# Calculated band gaps for crystals that contain oxygen

The table lists the band gaps of 11 crystals that contain oxygen, calculated with PBEsol in CP2K 2026.2. All structures were relaxed with PBE before these calculations. Mean atomic masses are taken from the formulae, not from the calculations.

| crystal | structure | band gap (eV) | mean atomic mass (u) |
|---|---|---|---|
| LaNbO4 | I4_1/a | 4.1 | 49.3 |
| ZrO2 | Pca2_1 | 3.7 | 41.1 |
| ZrTiO4 | C2/m | 2.6 | 33.8 |
| PbZrO3 | P4mm | 2.1 | 69.3 |
| BaTi2PbO6 | P4/mmm | 1.8 | 53.6 |
| TaVO5 | Pmn2_1 | 1.7 | 44.6 |
| SnSiO4 | I4_1/a | 1.6 | 35.1 |
| TiWO5 | I4mm | 0.6 | 44.5 |
| Li2BiSbO6 | P4/m | 0.0 | 44.1 |
| BaSrMgReO6 | F-43m | 0.0 | 53.1 |
| Na5In3O4 | Pmm2 | 0.0 | 43.6 |

The data show no evident relation between the mean atomic mass and the band gap. Splitting the table, the 3 crystals that contain zirconium give a mean band gap of 2.8 eV, and the rest give 1.2 eV. Compare TaVO5 and Li2BiSbO6: close in mean atomic mass (44.6 u, 44.1 u), they are well apart in band gap (1.7 eV, 0.0 eV).

Some of these crystals exist only on paper, and calculations like these do not show which of them can be made.